Below are 11 crystals of space group P2 with their band gaps. The values were calculated with r2SCAN, using VASP 6.6.1. These values rest on structures relaxed with PBEsol. For completeness: the mean atomic mass is derived from the formula alone.

| crystal | band gap (eV) | mean atomic mass (u) |
|---|---|---|
| ZrHfSiO6 | 5.2 | 44 |
| LiInW2O8 | 3.5 | 51 |
| ZnCdW2O8 | 3.2 | 56 |
| AuW2SbO8 | 1.4 | 68 |
| Hf2TiVO8 | 0.7 | 49 |
| Hf2TiTaO8 | 0.3 | 59 |
| NiCu2Ag | 0.0 | 73 |
| Ge5Sn3Sb4 | 0.0 | 101 |
| HfMn3Fe3Ge6 | 0.0 | 73 |
| Hf2Ti2CN | 0.0 | 80 |
| Hf2TiNbO8 | 0.0 | 52 |

Along Hf2TiVO8 0.7 eV, Hf2TiNbO8 0.0 eV, Hf2TiTaO8 0.3 eV, where only one element moves down a group, the band gap does not change in one direction. Crystals with a larger band gap mostly have a lower mean atomic mass, though not without exceptions. An exception is AuW2SbO8: its band gap is larger than that of Hf2TiNbO8 (1.4 eV against 0.0 eV), yet its mean atomic mass is higher (68 u against 52 u). The same kind of exception occurs for ZnCdW2O8 and Hf2TiVO8. Although ZnCdW2O8 has the larger band gap of the two (3.2 eV against 0.7 eV), its mean atomic mass is higher: 56 u against 49 u. The 7 crystals that contain oxygen have a mean band gap of 2.0 eV. For the others the mean is 0.0 eV. The calculations do not establish that all of these crystals can be made. A few of them exist only on paper.